For 12 silicon-doped crystals, the table gives the change in volume per atom, distance to the site's neighbours and maximum gap near the Fermi level. These are calculated values, obtained with r2SCAN in VASP 6.6.1.

| crystal | crystal structure | defect | change in volume (%) | mean distance to neighbours (Å) | max. gap near the Fermi level (eV) |
|---|---|---|---|---|---|
| Li2GeO3 | Cmc2_1 | Si-doped, cell of 36 atoms | -1.26 | 1.6490 | 4.54 |
| Sc2GaInO6 | R3 | Si-doped, cell of 40 atoms | -0.16 | 1.8412 | 3.63 |
| Al2CdS4 | I-4 | Si-doped, cell of 35 atoms | 0.62 | 2.1802 | 3.03 |
| GaAlN2 | P3m1 | Si-doped, cell of 48 atoms | 0.32 | 1.7989 | 2.79 |
| Al4C3 | R-3m | Si-doped, cell of 28 atoms | -1.23 | 1.9142 | 1.75 |
| Al5InP6 | C222 | Si-doped, cell of 24 atoms | 0.99 | 2.4717 | 1.27 |
| K2Sb4S7 | C2/c | Si-doped, cell of 26 atoms | -1.60 | 2.1390 | 1.03 |
| LiZnSb | half-Heusler | Si-doped, cell of 24 atoms | -3.05 | 2.5629 | 0.92 |
| Al4GaSb2As3 | Imm2 | Si-doped, cell of 30 atoms | 0.02 | 2.4990 | 0.87 |
| AlGa4Sb5 | Cm | Si-doped, cell of 30 atoms | -1.96 | 2.4326 | 0.77 |
| Al5GaSb6 | P3m1 | Si-doped, cell of 36 atoms | 0.19 | 2.6637 | 0.74 |
| AlCuTeS | I2_12_12_1 | Si-doped, cell of 32 atoms | 0.16 | 2.4919 | 0.47 |

At 4.54 eV, Si-doped Li2GeO3 tops the table in maximum gap near the Fermi level, while Si-doped AlCuTeS sits at the bottom with 0.47 eV. As a rough rule in this set, the larger the distance to the site's neighbours, the smaller the maximum gap near the Fermi level, with some pairs breaking the pattern. Compare Si-doped Al2CdS4 with Si-doped Al4C3. The distance to the site's neighbours is 2.1802 Å for Si-doped Al2CdS4 and 1.9142 Å for Si-doped Al4C3, so Si-doped Al2CdS4 has the larger distance to the site's neighbours. Even so, its maximum gap near the Fermi level is larger: 3.03 eV against 1.75 eV. The same kind of exception appears for Si-doped LiZnSb and Si-doped AlGa4Sb5. The distance to the site's neighbours of Si-doped LiZnSb is larger (2.5629 Å against 2.4326 Å for Si-doped AlGa4Sb5), and still its maximum gap near the Fermi level is larger, with 0.92 eV compared with 0.77 eV. If you separate out the 5 crystals that contain antimony, their mean maximum gap near the Fermi level comes to 0.87 eV. The remaining crystals have a mean of 2.50 eV.